**Band gap and mean nearest-neighbour distance of films with (11-20) faces that contain selenium**

This page collects the calculated band gap and mean nearest-neighbour distance of 7 films with (11-20) faces that contain selenium, obtained with PBEsol in GPAW 26.7.0.

\begin{tabular}{lrrrr}
\hline
crystal & crystal structure & film & band gap (eV) & mean nearest-neighbour distance (Å) \\
\hline
Pb3Se2S(11-20) & P-3m1 & 6.4 Å & 0.00 & 2.9120 \\
Y2SeC(11-20) & R-3m & 7.4 Å & 0.73 & 2.4241 \\
BaTiSe3(11-20) & P3m1 & 4.5 Å & 1.63 & 2.5046 \\
Tl3AsSe3(11-20) & R3m & 4.9 Å & 1.65 & 2.6554 \\
ZnCdSeS(11-20) & R3m & 6.1 Å & 1.83 & 2.3541 \\
Zn2CdTe2Se(11-20) & P3m1 & 4.3 Å & 2.27 & 2.5011 \\
Zn3BeSeS3(11-20) & P3m1 & 7.5 Å & 2.70 & 2.2084 \\
\hline
\end{tabular}

Where the mean nearest-neighbour distance is larger, the band gap is usually smaller. One exception is Tl3AsSe3(11-20) compared with Y2SeC(11-20): a larger mean nearest-neighbour distance (2.6554 Å against 2.4241 Å), but a larger band gap (1.65 eV against 0.73 eV). Pb3Se2S(11-20) has the largest mean nearest-neighbour distance in the table, 2.9120 Å, and Zn3BeSeS3(11-20) the smallest mean nearest-neighbour distance, 2.2084 Å.